All values in the table come from r2SCAN+rVV10 calculations in the unnamed plane-wave code, and they cover the volume per atom and formation energy of 9 crystals of space group Immm.

| crystal | volume per atom (Å³) | formation energy (eV/atom) |
|---|---|---|
| Ir3RuO8 | 10.478 | -1.0545 |
| Sc4AlN5 | 10.752 | -2.0457 |
| Rb2NiTe2 | 33.077 | -0.7893 |
| CrB4 | 7.338 | -0.2736 |
| CoIr2Si6 | 14.172 | -0.4790 |
| Sc4InN5 | 11.561 | -1.7971 |
| IrRu3O8 | 10.370 | -1.1787 |
| Sc4GaN5 | 10.955 | -1.8348 |
| Mg2ZnO3 | 9.367 | -2.5486 |

The largest volume per atom belongs to Rb2NiTe2 (33.077 Å³), while CrB4 has the smallest (7.338 Å³). As far as this table goes, knowing the formation energy tells you little about the volume per atom.